# Point defects in crystals that contain oxygen: outward shift of the neighbours, defect formation energy and maximum shift of a host atom

For 9 point defects in crystals that contain oxygen, the outward shift of the neighbours, defect formation energy and maximum shift of a host atom were calculated with SevenNet-l3i5+D3(BJ) using SevenNet, and the results are given below.

```
crystal    crystal structure                                      defect  mean outward shift of neighbours (Å)  defect formation energy (eV)  max. shift of a host atom (Å)
Ta3NbO10                  P1  Ta vacancy (site 1 of 3), cell of 27 atoms                                 -0.28                         13.45                          1.680
AlGaO3                    R3  Ga vacancy (6-fold site), cell of 39 atoms                                  0.08                          9.07                          0.628
MgSnO2                P2_1/m                Sn vacancy, cell of 31 atoms                                  0.23                          3.00                          0.586
LaSc2GaO6                 R3  Sc vacancy (site 1 of 2), cell of 39 atoms                                  0.09                         11.52                          0.460
MgZn2O3                 P3m1  Mg vacancy (site 1 of 2), cell of 35 atoms                                  0.24                          8.29                          0.273
AlInO3                   R3c         Al-on-In antisite, cell of 40 atoms                                 -0.17                         -3.01                          0.232
Li2O            antifluorite                 O vacancy, cell of 47 atoms                                  0.12                          1.73                          0.120
MgGa2O4               spinel         Mg-on-Ga antisite, cell of 28 atoms                                  0.06                         -0.06                          0.077
ZrHf2TiO8              P-42m         Zr-on-Hf antisite, cell of 24 atoms                                  0.02                          0.61                          0.029
```

As a tendency, the defect formation energy was higher for crystals with a larger maximum shift of a host atom. Against this tendency, the defect formation energy of the Al-on-In antisite in AlInO3 (-3.01 eV) was lower than that of the Zr-on-Hf antisite in ZrHf2TiO8 (0.61 eV), even though its maximum shift of a host atom was larger (0.232 Å against 0.029 Å). The Ta vacancy in Ta3NbO10 had the largest maximum shift of a host atom in the table (1.680 Å), and the Zr-on-Hf antisite in ZrHf2TiO8 had the smallest maximum shift of a host atom (0.029 Å). All defects were treated as neutral. Their energies referred to atoms exchanged with the pure elements.